Calculations with Stillinger-Weber in LAMMPS 22 Jul 2025 gave the shear modulus, Debye temperature, elastic constant C12 and elastic constant C11 for 12 crystals of space group P3m1, which are tabulated below.

| crystal | shear modulus (GPa) | elastic Debye temperature (K) | C12 (GPa) | C11 (GPa) |
|---|---|---|---|---|
| ZnHg2Te3 | 16.1 | 155.9 | 36.8 | 74 |
| ZnCdHgTe3 | 18.2 | 174.6 | 35.7 | 77 |
| Zn3HgTe4 | 18.5 | 184.3 | 38.5 | 79 |
| ZnHg3Se2S2 | 24.0 | 206.0 | 51.3 | 99 |
| Cd3HgTeSe3 | 24.3 | 209.9 | 32.4 | 81 |
| CdHg4S5 | 27.2 | 222.7 | 49.7 | 105 |
| Zn3Hg3Se2S4 | 27.5 | 242.1 | 56.4 | 114 |
| ZnCd2Se3 | 30.1 | 259.2 | 39.8 | 108 |
| Zn3CdTe2SeS | 30.6 | 268.2 | 61.3 | 124 |
| Zn4TeSe3 | 31.9 | 281.0 | 64.3 | 140 |
| CdHgS2 | 32.4 | 258.1 | 43.6 | 110 |
| Cd6TeS5 | 35.9 | 295.4 | 36.4 | 109 |

The calculations placed Cd6TeS5 at the top of the range in shear modulus, with 35.9 GPa, and ZnHg2Te3 at the bottom, with 16.1 GPa. Crystals with a higher Debye temperature mostly showed a higher shear modulus as well. The comparison of Zn3CdTe2SeS with CdHgS2 ran counter to this: a Debye temperature of 268.2 K against 258.1 K came with a shear modulus of 30.6 GPa against 32.4 GPa, so the shear modulus of Zn3CdTe2SeS was lower. Averaged over the 8 crystals that contain mercury, the shear modulus was 23.5 GPa. The remaining crystals averaged 32.1 GPa.